Calculations with PBE+U in VASP 6.6.1 gave the formation energy and net spin moment per atom outside the frozen 4f shells of 8 crystals that contain oxygen, which are collected in the table below.

\begin{tabular}{lrrr}
\hline
crystal & structure & formation energy (eV/atom) & net moment per atom, without frozen 4f (μB) \\
\hline
Sm2TiMnO6 & P2\_1/c & -3.442 & 0.000 \\
CaHoV2O6 & Pc & -3.131 & 0.300 \\
BaPr2Mn2O7 & Cmcm & -2.973 & 0.667 \\
NdFeO3 & Pnma & -2.824 & 0.000 \\
TbV7O12 & C2/m & -2.587 & 0.700 \\
Sr2Pr2Fe4O11 & Cmmm & -2.582 & 0.000 \\
PrNiO3 & Pnma & -2.426 & 0.200 \\
DyCrAgO4 & P4/nmm & -2.253 & 0.286 \\
\hline
\end{tabular}

Knowing the formation energy of a crystal in this table gave little indication of its net spin moment per atom outside the frozen 4f shells. With almost the same formation energy (-2.587 eV/atom against -2.582 eV/atom), TbV7O12 and Sr2Pr2Fe4O11 still differed markedly in net spin moment per atom outside the frozen 4f shells (0.700 μB against 0.000 μB).